For 7 crystals that contain oxygen, we compute the mean nearest-neighbour distance, band gap and density with rVV10+U, using VASP, and collect the results in the table below.

\begin{tabular}{lrrr}
\hline
crystal & mean nearest-neighbour distance (Å) & band gap (eV) & density (g/cm³) \\
\hline
AlCuO2 (R-3m) & 1.895 & 2.05 & 4.9 \\
Cr2AgBiO8 (I-4) & 1.820 & 1.40 & 5.9 \\
CrAgMoBiO8 (I-4) & 1.866 & 1.37 & 6.1 \\
AgMo2BiO8 (I-4) & 1.921 & 2.16 & 6.4 \\
ZnAlTlO4 (R3m) & 1.964 & 0.94 & 7.1 \\
ZnInTlO4 (R3m) & 2.090 & 0.00 & 7.6 \\
TlCuO2 (R-3m) & 1.961 & 0.00 & 7.7 \\
\hline
\end{tabular}

The mean nearest-neighbour distance ranges from 1.820 Å for Cr2AgBiO8 up to 2.090 Å for ZnInTlO4. As a rule, the table shows a higher density for crystals whose mean nearest-neighbour distance is larger. Compared with Cr2AgBiO8, AlCuO2 goes against the trend. It has a larger mean nearest-neighbour distance, 1.895 Å instead of 1.820 Å, and still its density of 4.9 g/cm³ is lower than the 5.9 g/cm³ of Cr2AgBiO8. The calculations leave open whether each crystal can be made. Some of them are known only on paper.